Calculated band gaps for crystals that contain indium

Listed here are 9 crystals that contain indium together with their band gaps, which were obtained from PBEsol0 calculations in VASP 6.6.1. All crystal structures were relaxed beforehand with PBEsol. The mean atomic mass is not a calculated result but follows directly from the chemical formula.

```
crystal      structure  mean atomic mass (u)  band gap (eV)
YSc2InO6           R32                 38.96           4.46
YAl2InN4          Pmm2                 39.21           3.13
ScAlIn2O6           R3                 39.76           4.84
ScInO3             R3c                 41.55           5.10
YGa4InN6          P3m1                 47.22           2.53
YScInN3           P3m1                 48.45           2.89
InCu3Rh2O6        C2/m                 50.61           2.99
ScInSe3       P6_3/mmc                 79.34           1.49
Al4In4Sb7As       Fmm2                 93.40           1.82
```

With 5.10 eV, ScInO3 shows the largest band gap in the table, while the smallest band gap, 1.49 eV, belongs to ScInSe3. Moving to entries with a higher mean atomic mass, one usually finds that the band gap is smaller. This does not hold for ScInO3 compared with YSc2InO6. With a higher mean atomic mass, 41.55 u versus 38.96 u, ScInO3 nonetheless has a larger band gap, 5.10 eV versus 4.46 eV. InCu3Rh2O6 and YGa4InN6 provide a further exception: with 50.61 u, the mean atomic mass of InCu3Rh2O6 is higher than the 47.22 u of YGa4InN6, while the band gap of InCu3Rh2O6, at 2.99 eV, is larger than that of YGa4InN6 (2.53 eV). Despite nearly equal mean atomic mass (39.21 u for YAl2InN4, 39.76 u for ScAlIn2O6), these two crystals differ clearly in band gap (3.13 eV and 4.84 eV). Splitting the table into the 4 crystals that contain oxygen and the rest gives mean values of band gap of 4.35 eV and 2.37 eV, respectively.